For 8 crystals of space group Fm-3m that contain tin I calculated the band gap and lattice parameter a with HSE06, using VASP 6.6.1. The results are in the table below.

\begin{tabular}{lrr}
\hline
crystal & band gap (eV) & a (Å) \\
\hline
Ca6SiSnO2 & 0.4 & 9.5448 \\
Ba2ZrSnO6 & 6.0 & 8.3112 \\
Ba2TiSnO6 & 4.6 & 8.0986 \\
ScTaSn2O6 & 2.8 & 8.0981 \\
Sr2TiSnO6 & 4.9 & 7.9573 \\
Au3Sn & 0.0 & 6.7447 \\
Pd3Sn & 0.0 & 6.3593 \\
Cu3Sn & 0.0 & 6.1386 \\
\hline
\end{tabular}

As a rule, the larger the lattice parameter a, the larger the band gap, although the trend is not strict. One case against the trend: for Ca6SiSnO2 the lattice parameter a is 9.5448 Å and the band gap is 0.4 eV, for Sr2TiSnO6 the lattice parameter a is 7.9573 Å and the band gap is 4.9 eV. The larger lattice parameter a here comes with the smaller band gap. For the crystals that contain oxygen, 5 in all, the lattice parameter a averages 8.4020 Å. For the remaining ones it averages 6.4142 Å. The largest lattice parameter a in the table belongs to Ca6SiSnO2 (9.5448 Å), the smallest to Cu3Sn (6.1386 Å).